Band gaps across crystals that contain oxygen

For 9 crystals that contain oxygen, we calculated the band gaps with MS2, using VASP, and collect the results here. Prior to these calculations, each structure was relaxed using PBEsol. Mean atomic mass is set by the formula alone and is not a calculated quantity. As with all such calculations, it remains open whether all of these crystals can be made. Several exist only on paper.

\begin{tabular}{lrrr}
\hline
crystal & structure & mean atomic mass (u) & band gap (eV) \\
\hline
TiO2 & P4\_2/nmc & 27 & 2.86 \\
Mn4FeCuO8 & F-43m & 33 & 0.00 \\
GeO2 & rutile & 35 & 1.93 \\
SiGe2SnO8 & P2 & 35 & 2.54 \\
CaSb2O6 & P-31m & 42 & 3.22 \\
MgCd2CoO4 & R3m & 47 & 0.00 \\
WMoO6 & P4/nmm & 47 & 0.27 \\
BaTi2PbO6 & Amm2 & 54 & 2.54 \\
K2HgO2 & I4/mmm & 62 & 2.35 \\
\hline
\end{tabular}

Comparing band gap with mean atomic mass across the table reveals no clear pattern.